Here are 10 films with (110) faces that contain nitrogen. The columns show mean nearest-neighbour distance and work function. These are calculated values. The method is PBEsol, and the program is the unnamed code.

```
crystal         crystal structure                   film  mean nearest-neighbour distance (Å)  work function (eV)
Nb4CrN5(110)               I4/mmm                  8.6 Å                                 2.10                 3.2
Y4HfN5(110)                  I4/m                 21.3 Å                                 2.29                 1.5
YSc2N3(110)                     –  9 Å, Y at the surface                                 2.20                 3.3
V3GeN(110)                   Cmcm                  8.6 Å                                 2.02                 3.9
NbVN2(110)                 Cmc2_1                 11.8 Å                                 2.07                 2.9
TaNbN2(110)                Cmc2_1                  8.2 Å                                 2.11                 3.1
TaMoN(110)                 P4/nmm                 10.8 Å                                 2.13                 3.9
InN(110)                rock salt                 21.4 Å                                 2.29                 4.5
TiMoN(110)                 I4_1md                  7.4 Å                                 1.97                 3.6
Ta2Nb3CN4(110)             I4/mmm                  8.8 Å                                 2.15                 3.4
```

In this set, the work function does not follow the mean nearest-neighbour distance in any clear way.